Here we have 11 crystals that contain lead, and for each of them the density, elastic constant C12 and minimum optical phonon frequency as calculated with MACE-MPA-0. The calculations were run in MACE 0.3.16.

| crystal | structure | density (g/cm³) | C12 (GPa) | min. optical phonon at Γ (cm⁻¹) |
|---|---|---|---|---|
| Zn4PbSeS4 | R3m | 4.787 | 39 | 14.2 |
| CaCu2PbSe4 | I-4 | 5.196 | 40 | 40.5 |
| SrZr2PbO6 | Fm-3m | 6.410 | 85 | -175.6 |
| Ti2GePbO6 | P4/mmm | 6.423 | 116 | -227.7 |
| Ba3ZrPb2O9 | P-3m1 | 7.305 | 75 | -94.6 |
| Pb3SeS2 | P-3m1 | 7.491 | 28 | 27.2 |
| Li4GaAu2Pb | R3m | 8.538 | 32 | 40.6 |
| ZrHfSnPb3O9 | P3m1 | 8.651 | 91 | 24.5 |
| TaPbO3 | cubic perovskite | 10.553 | 123 | 66.4 |
| Au2PbO4 | I4_1/a | 10.806 | 37 | 50.9 |
| FeCoCuPb | F-43m | 10.891 | 128 | 94.9 |

On the whole, crystals with a higher minimum optical phonon frequency also have a higher density, though the pattern is not without exceptions. Zn4PbSeS4 does not fit this tendency: its minimum optical phonon frequency is higher than that of Ti2GePbO6 (14.2 cm⁻¹ against -227.7 cm⁻¹), yet its density is lower (4.787 g/cm³ against 6.423 g/cm³). By minimum optical phonon frequency alone, CaCu2PbSe4 (40.5 cm⁻¹) and Li4GaAu2Pb (40.6 cm⁻¹) are hard to tell apart. Their densities, 5.196 g/cm³ and 8.538 g/cm³, are clearly different.

Where a frequency in the table carries a minus sign, it stands for an imaginary mode. Such a mode indicates that the structure, as given, is not stable. Whether all of these crystals can be made is not something such calculations reveal. Some of them exist only on paper.